Crystals of space group P-6m2 that contain carbon: volume per atom and density

For 9 crystals of space group P-6m2 that contain carbon, the table gives the volume per atom and density as calculated with r2SCAN. The calculations were run in the unnamed plane-wave code. I added the mean atomic mass for comparison. It comes from the formula, not from the calculations. Keep in mind that these calculations say nothing about whether each crystal can actually be made. Some of them are known only on paper.

| crystal | volume per atom (Å³) | density (g/cm³) | mean atomic mass (u) |
|---|---|---|---|
| TaRuWC | 13.29 | 14.922 | 119.5 |
| Ta2WCN2 | 10.78 | 15.038 | 97.6 |
| AlRuWC | 12.21 | 11.009 | 81.0 |
| AlInSn4C2 | 19.87 | 6.693 | 80.1 |
| ZrHfC2 | 12.74 | 9.572 | 73.4 |
| Nb2WCN2 | 10.83 | 10.471 | 68.3 |
| HfNb3C2N2 | 11.17 | 9.466 | 63.7 |
| Ca3NbAs2C | 22.99 | 3.870 | 53.6 |
| Nb4VC2N3 | 10.68 | 7.596 | 48.9 |

The density ranges from 3.870 g/cm³ for Ca3NbAs2C to 15.038 g/cm³ for Ta2WCN2. As a rule, a higher mean atomic mass goes with a higher density in this table, with some exceptions. AlInSn4C2 and Nb2WCN2 go against this. The mean atomic mass of AlInSn4C2 is higher (80.1 u against 68.3 u), but its density is lower than that of Nb2WCN2 (6.693 g/cm³ against 10.471 g/cm³). It might seem that AlInSn4C2, with the heavier atoms, should be denser than Nb2WCN2. It is less dense, though, because its atoms take up more room, at 19.87 Å³ per atom compared with 10.83 Å³. If you separate the 4 crystals that contain tungsten from the others, the mean density comes to 12.860 g/cm³ for them and 7.439 g/cm³ for the rest.